## Crystals of space group F-43m that contain oxygen: maximum zone-centre phonon frequency without LO shift, minimum optical phonon frequency and lattice parameter a

The table lists the maximum zone-centre phonon frequency without LO shift, minimum optical phonon frequency and lattice parameter a of 9 crystals of space group F-43m that contain oxygen. We calculate all values with rigid-ion Morse in LAMMPS.

\begin{tabular}{lrrr}
\hline
crystal & max. phonon at Γ, no LO shift (cm⁻¹) & min. optical phonon at Γ (cm⁻¹) & a (Å) \\
\hline
Mg4ZrSnO8 & 920.8 & 139.18 & 8.74 \\
Mg4TiSnO8 & 848.0 & 153.91 & 8.57 \\
TiNi4SnO8 & 867.1 & 144.33 & 8.50 \\
ZnCr4CoO8 & 835.8 & 161.22 & 8.37 \\
TiNi4SiO8 & 880.9 & 150.63 & 8.26 \\
TiGeO4 & 1038.8 & 90.14 & 8.08 \\
BaCaZrTiO6 & 919.1 & -112.41 & 8.08 \\
BaSrTiSnO6 & 832.7 & 117.70 & 8.06 \\
SiGeO4 & 1111.5 & 75.07 & 7.68 \\
\hline
\end{tabular}

The largest lattice parameter a we find is that of Mg4ZrSnO8, 8.74 Å, and the smallest lattice parameter a is that of SiGeO4, 7.68 Å. As a rule, the table shows a larger lattice parameter a for crystals whose minimum optical phonon frequency is higher. Compared with Mg4ZrSnO8, ZnCr4CoO8 goes against the trend. It has a higher minimum optical phonon frequency, 161.22 cm⁻¹ instead of 139.18 cm⁻¹, and still its lattice parameter a of 8.37 Å is smaller than the 8.74 Å of Mg4ZrSnO8. In this table, a negative frequency stands for an imaginary one. An imaginary frequency shows that the structure is not stable in this form.